# Table of outward shift of the neighbours and defect formation energy for point defects in crystals that contain silicon

For 10 point defects in crystals that contain silicon, outward shift of the neighbours and defect formation energy were calculated with SevenNet-l3i5 using SevenNet and are tabulated below.

\begin{tabular}{lrrrr}
\hline
crystal & crystal structure & defect & mean outward shift of neighbours (Å) & defect formation energy (eV) \\
\hline
Si3SnC4 & P-43m & Si-on-C antisite, cell of 64 atoms & 0.31 & 1.9 \\
MgSiO3 & R32 & Mg-on-Si antisite, cell of 40 atoms & 0.18 & 3.6 \\
TiSiO4 & F-43m & Ti vacancy, cell of 23 atoms & 0.11 & 16.6 \\
SnSiO4 & P-42\_1m & O vacancy (next to 2 Si and 1 Sn), cell of 23 atoms & 0.01 & 3.8 \\
Zr2SiGeO8 & I-4 & Ge-on-Zr antisite (site 2 of 2), cell of 24 atoms & -0.03 & 8.0 \\
SiC & zinc blende & C vacancy, cell of 53 atoms & -0.04 & 2.1 \\
BaMg4Si3 & P4/mmm & Ba vacancy, cell of 31 atoms & -0.05 & 2.3 \\
SiGe5N8 & Pm & N vacancy (site 5 of 8), cell of 27 atoms & -0.16 & 1.9 \\
SiGe2 & P3m1 & Si vacancy (site 2 of 2), cell of 23 atoms & -0.25 & 1.7 \\
SiO2 & Ima2 & O vacancy (site 3 of 3), cell of 35 atoms & -0.34 & 5.5 \\
\hline
\end{tabular}

Outward shift of the neighbours and defect formation energy show no clear relation in this table. The mean outward shift of the neighbours is -0.15 Å among the 3 crystals that contain germanium and 0.03 Å among the others. The outward shift of the neighbours ranges from -0.34 Å for the O vacancy in SiO2 to 0.31 Å for the Si-on-C antisite in Si3SnC4.

Defect energies are for neutral defects, with atoms exchanged with the pure elements.